## Table of density, Debye temperature and Poisson's ratio for crystals of four elements

Here we list density, Debye temperature and Poisson's ratio for 13 crystals of four elements. The calculations used PET-OMAD-S and were run in UPET 0.3.1. The column for mean atomic mass is taken from the formula. No calculation was needed for it.

| crystal | structure | mean atomic mass (u) | density (g/cm³) | elastic Debye temperature (K) | Poisson's ratio |
|---|---|---|---|---|---|
| Mg4Zn2Te3S3 | Cm | 59 | 3.745 | 231.28 | 0.35 |
| MgZn3Si4N8 | P1 | 28 | 4.454 | 760.60 | 0.26 |
| CuAg3Ge2S6 | P1 | 60 | 4.873 | 229.16 | 0.38 |
| Ga5InAs4P2 | Pm | 69 | 5.035 | 313.14 | 0.27 |
| Sr6BiAsN2 | Fm-3m | 84 | 5.221 | 311.79 | 0.12 |
| Ti2WMoSi8 | C222 | 50 | 6.151 | 608.05 | 0.21 |
| CdHgTeSe | P3m1 | 130 | 6.875 | 144.01 | 0.37 |
| AgSbTeSe | R3m | 109 | 7.315 | 192.53 | 0.35 |
| ZrTiTa2Si4 | Pm | 77 | 8.278 | 462.22 | 0.25 |
| W2MoSi4Ge2 | Fmm2 | 80 | 9.600 | 548.76 | 0.19 |
| Hf5TiMo2N4 | C2 | 99 | 11.821 | 388.07 | 0.28 |
| HfWSiC | Pmmm | 101 | 11.883 | 370.90 | 0.31 |
| PdPtPbSb | P3m1 | 158 | 12.472 | 189.24 | 0.37 |

The table shows a trend. Where the Debye temperature is higher, the Poisson's ratio is mostly lower. MgZn3Si4N8 is an exception. Its Debye temperature is higher than that of Sr6BiAsN2 (760.60 K against 311.79 K). Yet its Poisson's ratio is higher: 0.26 against 0.12.